This table holds minimum optical phonon frequency, shear modulus and bulk modulus for 19 crystals that contain aluminium. The values come from PET-OMat-S calculations run in UPET.

| crystal | structure | min. optical phonon at Γ (cm⁻¹) | shear modulus (GPa) | bulk modulus (GPa) |
|---|---|---|---|---|
| Al2Ga2SbAs3 | R3m | 47 | 35.1 | 56.6 |
| AlGaSbAs | Pmm2 | 68 | 32.8 | 53.4 |
| Al2CuAg | Imm2 | 90 | 32.9 | 98.1 |
| TiAl6Ni | C2/m | 74 | 49.3 | 104.4 |
| AlGa3InAs5 | R3m | 36 | 34.2 | 57.7 |
| TiAlWC | P6_3mc | 65 | 112.7 | 173.0 |
| TiAlAs | Fdd2 | 114 | 72.8 | 108.7 |
| Mn3ZnAl5Cu3 | P4mm | 64 | 65.4 | 127.3 |
| Al2CoNi | P2_1 | 140 | 70.7 | 153.6 |
| Mn3Al2Co6Sb | P-3m1 | 102 | 100.0 | 189.6 |
| AlGa4P4N | R3m | 57 | 46.8 | 84.5 |
| AlRu2Mo | Heusler | 172 | 72.7 | 237.3 |
| Al7As5P2 | R3m | 42 | 41.4 | 71.2 |
| Zn2AlCo3 | I4/mmm | 98 | 82.9 | 161.8 |
| Al3NiAg2 | P4/mmm | 53 | 25.2 | 102.6 |
| Al2GaIn2P5 | C2 | 86 | 40.6 | 71.6 |
| AlGaAuP3 | P3m1 | 57 | 28.3 | 78.8 |
| Al5Ni2Cu2Ir | Cm | 95 | 68.2 | 140.0 |
| NbAl6W | C2/m | 116 | 87.2 | 133.3 |

- There is a tendency for the shear modulus to be higher in crystals whose bulk modulus is higher.
- Al3NiAg2 and Al2Ga2SbAs3 go against this. The bulk modulus is 102.6 GPa for Al3NiAg2 and 56.6 GPa for Al2Ga2SbAs3, while the shear modulus is 25.2 GPa for Al3NiAg2 and 35.1 GPa for Al2Ga2SbAs3, so Al3NiAg2 has the lower shear modulus despite its higher bulk modulus.
- Averaged over the 3 crystals that contain cobalt, the shear modulus is 84.5 GPa, against 52.9 GPa for the rest.
- The shear modulus ranges from 25.2 GPa for Al3NiAg2 up to 112.7 GPa for TiAlWC.